For 8 crystals of space group P-3m1, the elastic constant C33 and minimum optical phonon frequency were calculated in VASP with PBEsol. The results are tabulated here.

```
crystal   C33 (GPa)  min. optical phonon at Γ (cm⁻¹)
Cs2NaF3       48.37                               44
Pb6SeS5       84.62                               30
GeSn2S3       97.01                              -54
MgZn2Se3     132.07                              -46
Sc3C2I       172.24                               72
Al2Cu        194.89                              162
ScInN2       379.74                               77
Zr2TaC2N     491.78                              134
```

Al2Cu has the highest minimum optical phonon frequency in the table (162 cm⁻¹), and GeSn2S3 has the lowest minimum optical phonon frequency (-54 cm⁻¹). A higher elastic constant C33 mostly goes with a higher minimum optical phonon frequency in this table. Compare GeSn2S3 and Cs2NaF3: elastic constant C33 97.01 GPa against 48.37 GPa, minimum optical phonon frequency -54 cm⁻¹ against 44 cm⁻¹. Despite the higher elastic constant C33, GeSn2S3 has the lower minimum optical phonon frequency.

Where the phonon table gives a negative frequency, the frequency is imaginary, and the structure is not stable in the form computed.